The band gap and effective electron mass of 8 crystals that contain silicon were computed at the revPBE level with SIESTA. The table below gives the results. All structures were taken from prior relaxations with r2SCAN. No calculation was needed for the mean atomic mass, which followed from the formula.

| crystal | structure | mean atomic mass (u) | band gap (eV) | electron mass (mₑ) |
|---|---|---|---|---|
| SiGeO4 | C222_1 | 27.45 | 4.582 | 0.6 |
| Na2ZnSiO4 | Pc | 25.43 | 3.606 | 0.4 |
| Si3GeO8 | C2 | 23.74 | 5.036 | 0.7 |
| SiGe3O8 | C2 | 31.16 | 3.970 | 0.5 |
| Si5Ge7P16 | P1 | 40.87 | 0.394 | 0.4 |
| Si9C | I-4 | 26.48 | 0.791 | 0.3 |
| SiO2 | P4_12_12 | 20.03 | 5.987 | 0.6 |
| Si5Ge7N16 | P1 | 31.18 | 3.559 | 0.5 |

A larger band gap tended to go with a larger effective electron mass. An exception appeared between Na2ZnSiO4 and Si5Ge7N16. The band gap was 3.606 eV for Na2ZnSiO4 and 3.559 eV for Si5Ge7N16, but the effective electron mass was 0.4 mₑ and 0.5 mₑ, so the effective electron mass of Na2ZnSiO4 was smaller.